This log entry collects the change in volume per atom and distance to the site's neighbours of 11 point defects in crystals that contain tantalum, calculated at the PBEsol level in the unnamed plane-wave code.

| crystal | crystal structure | defect | change in volume (%) | mean distance to neighbours (Å) |
|---|---|---|---|---|
| Zr2TaSiC4 | P3m1 | P-doped, cell of 32 atoms | −0.240 | 1.930 |
| Li2TaNbO6 | R3 | Sn-doped, cell of 40 atoms | 0.660 | 2.057 |
| ScTaO4 | P2/c | 12.5% Hf | 0.854 | 2.080 |
| TaMo3N4 | C2/m | 8.33% W | 0.076 | 2.169 |
| ZrTa2C3 | P-3m1 | Ti-doped, cell of 24 atoms | −1.696 | 2.242 |
| ZrTa4C5 | C2/m | Mo-doped, cell of 30 atoms | −0.406 | 2.244 |
| TaNb2WO8 | Cmm2 | 12.5% Sb | 1.452 | 2.257 |
| Ti4TaAl2C3 | R3m | Cl-doped, cell of 40 atoms | 1.146 | 2.268 |
| TaNb3N4 | Imm2 | 6.67% Bi | 2.302 | 2.410 |
| Ta2NbC3 | Immm | P-doped, cell of 30 atoms | 2.995 | 2.415 |
| Ta2O5 | Pmmn | 10% Cl | 7.907 | 2.466 |

There is a general tendency for a larger distance to the site's neighbours to come with a larger change in volume per atom. An exception is Ti-doped ZrTa2C3 against Sn-doped Li2TaNbO6. Its distance to the site's neighbours is larger (2.242 Å against 2.057 Å), yet its change in volume per atom is smaller (−1.696 % against 0.660 %).